### Computed minimum optical phonon frequency and maximum zone-centre phonon frequency without LO shift for crystals of space group P4mm

Here we look at 8 crystals of space group P4mm. For each one, the minimum optical phonon frequency and maximum zone-centre phonon frequency without LO shift were computed with PET-OMAD-S, using UPET, and the results are collected in the table.

```
crystal	min. optical phonon at Γ (cm⁻¹)	max. phonon at Γ, no LO shift (cm⁻¹)
Cu4SbAs	71.80	221.24
AlAg2Ru2As	62.03	338.34
CsTi2PC	57.92	562.53
Al7Cu3Ir2Ru2	51.30	410.47
Cu3Ag3Sn2	42.85	165.92
Ti2HgN2	-30.12	657.11
MgVOs2C4	-181.79	1247.04
Y2ScAlN4	-254.01	783.62
```

A crystal with a higher minimum optical phonon frequency will, more often than not, have a lower maximum zone-centre phonon frequency without LO shift. AlAg2Ru2As and Cu3Ag3Sn2 run against this tendency. AlAg2Ru2As has the higher minimum optical phonon frequency of the two (62.03 cm⁻¹ and 42.85 cm⁻¹), while its maximum zone-centre phonon frequency without LO shift is higher (338.34 cm⁻¹ and 165.92 cm⁻¹).

When you read this table, keep in mind that any phonon frequency listed as negative is really an imaginary frequency. If one appears, the structure is not stable in the form given here.